Computed mean nearest-neighbour distance, formation energy and Fermi velocity of selected crystals that contain magnesium

For 18 crystals that contain magnesium, the mean nearest-neighbour distance, formation energy and Fermi velocity were calculated in Quantum ESPRESSO with PBE. The results are tabulated here. Mean atomic mass is taken from the formula, not from the calculations.

```
crystal      structure  mean nearest-neighbour distance (Å)  mean atomic mass (u)  formation energy (eV/atom)  mean Fermi velocity (×10⁵ m/s)
MgRhP2             R3m                               2.3169                    47                      -0.211                             4.8
Mg2NiAu         P4/mmm                               2.7677                    76                      -0.364                             6.7
MgPb              C2/m                               3.1905                   116                      -0.048                             9.2
MgAuN     half-Heusler                               2.4168                    78                       0.367                             3.1
Mg2Bi           P6/mmm                               3.1149                    86                       0.049                             9.1
LaMgHg2        Heusler                               3.2246                   141                      -0.498                             7.2
MgIrP2             R3m                               2.3223                    70                      -0.195                             5.0
MgCu3             Cmmm                               2.6208                    54                       0.001                             9.3
MgCu2           I4/mmm                               2.5827                    50                      -0.056                            10.0
MgAu3       Cu3Au type                               2.9292                   154                      -0.396                            10.6
MgSnBi2            R3m                               2.9040                   140                       0.010                             4.0
MgCuPBr           Pmm2                               2.3922                    50                      -0.443                             4.1
MgHg2           I4/mmm                               2.9812                   142                      -0.135                            10.2
MgO2          fluorite                               2.1499                    19                      -1.044                             3.8
MgCuO2           P-6m2                               2.0350                    30                      -1.558                             2.9
MgZnFeNi          Pmm2                               2.6110                    51                       0.035                             3.7
MgPb              R-3m                               3.1920                   116                      -0.060                            11.6
MgOsP2             R3m                               2.3233                    69                      -0.004                             3.2
```

Range of the Fermi velocity: from 2.9 ×10⁵ m/s for MgCuO2 to 11.6 ×10⁵ m/s for MgPb (R-3m). A higher Fermi velocity mostly goes with a larger mean nearest-neighbour distance in this table.

MgIrP2 runs against this: its Fermi velocity is higher than that of MgZnFeNi (5.0 ×10⁵ m/s against 3.7 ×10⁵ m/s), yet its mean nearest-neighbour distance is smaller (2.3223 Å against 2.6110 Å). The mean Fermi velocity is 4.3 ×10⁵ m/s among the 4 crystals that contain phosphorus and 7.2 ×10⁵ m/s among the others.